The following table holds calculated mean nearest-neighbour distance and formation energy for 8 crystals that contain carbon. SIESTA 5.4.2 was used with PBEsol for all of them.

| crystal | structure | mean nearest-neighbour distance (Å) | formation energy (eV/atom) |
|---|---|---|---|
| Nb2Si3C5 | R3m | 1.9541 | -0.0118 |
| HfSiC2 | Pmc2_1 | 1.9530 | -0.1720 |
| Si5Sn2C3 | Cm | 2.0299 | 0.2920 |
| Ti2CN | Pmm2 | 2.1184 | -1.5994 |
| ZrHf5C3N3 | Cm | 2.2709 | -1.6657 |
| Hf3CN2 | Immm | 2.2616 | -1.8493 |
| Li6CO | P-6m2 | 2.1113 | -0.3774 |
| HfTi3C2N2 | Pmmm | 2.1421 | -1.5829 |

No crystal in the table has a formation energy above that of Si5Sn2C3, which is 0.2920 eV/atom. No crystal has one below that of Hf3CN2, which is -1.8493 eV/atom. Compare the mean nearest-neighbour distance with the formation energy. Where the mean nearest-neighbour distance is larger, the formation energy tends to be lower. Compare Si5Sn2C3 with HfSiC2. Si5Sn2C3 has a mean nearest-neighbour distance of 2.0299 Å, HfSiC2 one of 1.9530 Å. Still, Si5Sn2C3 has a higher formation energy, with 0.2920 eV/atom against -0.1720 eV/atom. Group the crystals by whether they contain nitrogen. There are 4 that do, with a mean formation energy of -1.6743 eV/atom. The others have a mean formation energy of -0.0673 eV/atom. The mean nearest-neighbour distance of Ti2CN is 2.1184 Å, close to the 2.1113 Å of Li6CO. Yet the formation energy of Ti2CN is -1.5994 eV/atom, while that of Li6CO is -0.3774 eV/atom.